### Densities of states near the Fermi level of crystals that contain titanium

For this table we took 9 crystals that contain titanium and ran vdW-DF calculations in SIESTA 5.4.2 to get their densities of states near the Fermi level. The geometries came from an earlier relaxation with PBE. Mean atomic mass was taken straight from the formula rather than from the calculations.

```
crystal  structure  mean atomic mass (u)  DOS within 0.2 eV of the Fermi level (states/eV per atom)
TiWO5         Amm2                  44.5                                                       0.08
Ti4CuPd     P4/mmm                  60.2                                                       1.62
Ti2TaC3       Immm                  52.1                                                       0.27
TiCuSb    P6_3/mmc                  77.7                                                       1.19
TiCuBi    P6_3/mmc                 106.8                                                       0.80
ZrTiC          R3m                  50.4                                                       0.58
TiCo     CsCl type                  53.4                                                       1.06
TiC      rock salt                  29.9                                                       0.15
TiPdSi2     Pmn2_1                  52.6                                                       0.43
```

When we lined up mean atomic mass against density of states near the Fermi level, the crystals with a higher mean atomic mass mostly had a higher density of states near the Fermi level too, though not in every case. TiCuBi and Ti4CuPd were among the cases that broke the trend. With 106.8 u, TiCuBi had a mean atomic mass that was higher than the 60.2 u of Ti4CuPd, and still its density of states near the Fermi level of 0.80 states/eV per atom was lower than the 1.62 states/eV per atom of Ti4CuPd. With almost equal mean atomic masses (53.4 u for TiCo, 52.6 u for TiPdSi2), the two still differed clearly in density of states near the Fermi level, 1.06 states/eV per atom against 0.43 states/eV per atom.